We calculated the static permittivity, minimum direct gap, density and minimum optical phonon frequency of 11 crystals that contain rubidium with PBE, using the unnamed plane-wave code. The results are collected in the table.

```
crystal                    static relative permittivity  minimum direct gap (eV)  density (g/cm³)  min. optical phonon at Γ (cm⁻¹)
RbK5S6 (Amm2)                                       6.1                     1.73             2.03                               67
RbKCl2 (P4/mmm)                                     6.2                     4.88             2.30                               50
Cs2RbCl3 (I4/mmm)                                   6.7                     4.80             3.00                               28
Rb2Se (antifluorite)                                6.5                     2.07             3.10                               75
Rb2SiF6 (Fm-3m)                                     5.9                     6.95             3.23                               53
Cs2RbBr3 (I4/mmm)                                   6.4                     4.21             3.39                               23
Cs2Rb2BrCl3 (P4mm)                                 10.7                     4.61             3.60                               28
Cs3RbPt2Cl12 (P-4m2)                                6.5                     1.99             3.72                               31
Cs2RbF3 (I4/mmm)                                   10.7                     5.40             4.17                               38
RbZnF3 (cubic perovskite)                           9.5                     4.86             4.70                              111
Rb2PtF6 (P-3m1)                                     7.5                     2.61             4.97                               50
```

Along Cs2RbF3 10.7, Cs2RbCl3 6.7, Cs2RbBr3 6.4, with one element stepping down its group, each step lowered the static permittivity. As a tendency, a higher static permittivity went with a higher density in this table. Cs2RbCl3 and Cs2RbBr3 went against the tendency. The static permittivity was higher for Cs2RbCl3 (6.7) than for Cs2RbBr3 (6.4), while the density of Cs2RbCl3 (3.00 g/cm³) was lower than that of Cs2RbBr3 (3.39 g/cm³).